Table of effective electron mass, elastic constant C44, lattice parameter a and elastic constant C13 for crystals of space group R3 that contain oxygen

The data set covers 12 crystals of space group R3 that contain oxygen. For each of them the effective electron mass, elastic constant C44, lattice parameter a and elastic constant C13 were calculated in the unnamed plane-wave code with PBEsol, and the results are listed in the table.

```
crystal        electron mass (mₑ)  C44 (GPa)   a (Å)  C13 (GPa)
Li4TaNbVBiO12                 1.7      55.71  5.1275         67
AlInO3                        0.3      61.77  5.2507         73
Mg2SiSnO6                     0.4      80.10  5.0419         74
LuGaO3                        0.3      43.24  5.4193         75
ScGaO3                        0.5      56.28  5.2388         82
MgHf2ZnO6                     0.4      49.53  5.3106         91
Ni3SO6                        3.5      57.31  4.8731         93
MgHfAl2O6                     0.6      99.00  5.0398         95
TiZn2PbO6                     0.4      54.99  5.2588        114
Sc3InO6                       0.6      78.29  5.3552        119
ScGa2InO6                     0.3      75.88  5.1857        124
TaNbAg2O6                     0.7      31.39  5.4780        133
```

As a rule, though not without exceptions, the crystals whose lattice parameter a is larger are those whose elastic constant C44 is lower. Set against Li4TaNbVBiO12, Sc3InO6 breaks the pattern: with 5.3552 Å its lattice parameter a is larger than the 5.1275 Å of Li4TaNbVBiO12, but with 78.29 GPa its elastic constant C44 is higher than the 55.71 GPa of Li4TaNbVBiO12.

Among the crystals listed, the highest elastic constant C44 belongs to MgHfAl2O6 (99.00 GPa) and the lowest elastic constant C44 to TaNbAg2O6 (31.39 GPa). Splitting the table into the 3 crystals that contain magnesium and all others gives mean elastic constants C44 of 76.21 GPa and 57.21 GPa, respectively.